# Crystals of three elements: Poisson's ratio, mean nearest-neighbour distance, minimum optical phonon frequency and density

We calculate the Poisson's ratio, mean nearest-neighbour distance, minimum optical phonon frequency and density of 9 crystals of three elements. We use MACE-MPA-0 and run the calculations in MACE. The table below shows the results.

| crystal | structure | Poisson's ratio | mean nearest-neighbour distance (Å) | min. optical phonon at Γ (cm⁻¹) | density (g/cm³) |
|---|---|---|---|---|---|
| Mg3Hg5O8 | Pm | 0.3967 | 2.10 | 16.8 | 7.9 |
| ZrTiSi2 | Pmmm | 0.3433 | 2.68 | −140.0 | 4.9 |
| YGaO3 | P6_3/mmc | 0.3120 | 2.00 | 80.2 | 5.4 |
| Cr2FeTe4 | spinel | 0.3073 | 2.65 | 61.4 | 6.1 |
| Hf3Si3N8 | R3 | 0.2944 | 1.80 | 79.2 | 7.5 |
| NbGeO4 | Cmmm | 0.2892 | 1.96 | 120.0 | 5.7 |
| Mn3FeNi12 | Im-3m | 0.2835 | 2.51 | 136.1 | 8.4 |
| TaCo6W | Fm-3m | 0.2710 | 2.56 | 73.3 | 12.5 |
| MoSiGe | Pmn2_1 | 0.2406 | 2.56 | 115.5 | 7.2 |

The Poisson's ratio of Mg3Hg5O8 is 0.3967. This is the highest value here. The lowest value belongs to MoSiGe, at 0.2406. Crystals with a higher Poisson's ratio mostly have a lower minimum optical phonon frequency. TaCo6W has a Poisson's ratio of 0.2710 and a minimum optical phonon frequency of 73.3 cm⁻¹. YGaO3 has a higher Poisson's ratio, 0.3120. Its minimum optical phonon frequency, 80.2 cm⁻¹, is nonetheless higher. This pair goes against the trend. Mn3FeNi12 and MoSiGe also break the trend. Mn3FeNi12 has the higher Poisson's ratio, 0.2835 against 0.2406. Yet its minimum optical phonon frequency is higher than that of MoSiGe, 136.1 cm⁻¹ against 115.5 cm⁻¹. Group the crystals. Those that contain oxygen (3 of them) average 0.3326 in Poisson's ratio. The remaining ones average 0.2900. The table lists some phonon frequencies as negative numbers. These are imaginary frequencies written with a minus sign. They show that the structure is not stable as given.